### Computed volume per atom, density, effective hole mass and effective electron mass of crystals that contain thallium

For 12 crystals that contain thallium, volume per atom, density, effective hole mass and effective electron mass were calculated with r2SCAN in GPAW. The table sums up what came out.

```
crystal,structure,volume per atom (Å³),density (g/cm³),hole mass (mₑ),electron mass (mₑ)
TlBr,zinc blende,51.06,4.62,1.4,0.675
YTlS2,R-3m,26.12,5.68,0.3,1.037
TlCl,zinc blende,44.93,4.43,1.7,0.698
Tl3BiSe3,R3m,31.83,7.89,0.4,0.378
In3TlS4,I-42m,25.69,5.47,0.5,0.551
NaTlS2,R-3m,22.21,5.45,0.8,0.410
TlCu2Br3,Cmcm,27.30,5.79,1.3,0.557
Tl2AgBiCl6,Fm-3m,30.30,5.14,0.4,0.389
TlI,zinc blende,61.15,4.50,1.2,0.658
TlCl,rock salt,33.00,6.03,0.5,0.351
TlF,rock salt,21.44,8.65,0.5,0.284
NaTlO2,R-3m,13.43,8.02,1.1,0.258
```

In most cases a higher density goes along with a smaller effective electron mass. The trend breaks for YTlS2 and Tl2AgBiCl6. With 5.68 g/cm³ against 5.14 g/cm³, the density of YTlS2 is higher, while its effective electron mass of 1.037 mₑ is larger than the 0.389 mₑ of Tl2AgBiCl6.

YTlS2 comes out on top for effective electron mass with 1.037 mₑ, while NaTlO2 sits at the bottom with 0.258 mₑ. Look at YTlS2 and TlCu2Br3: with density at 5.68 g/cm³ and 5.79 g/cm³ they are close, yet the effective electron mass is 1.037 mₑ for one and 0.557 mₑ for the other.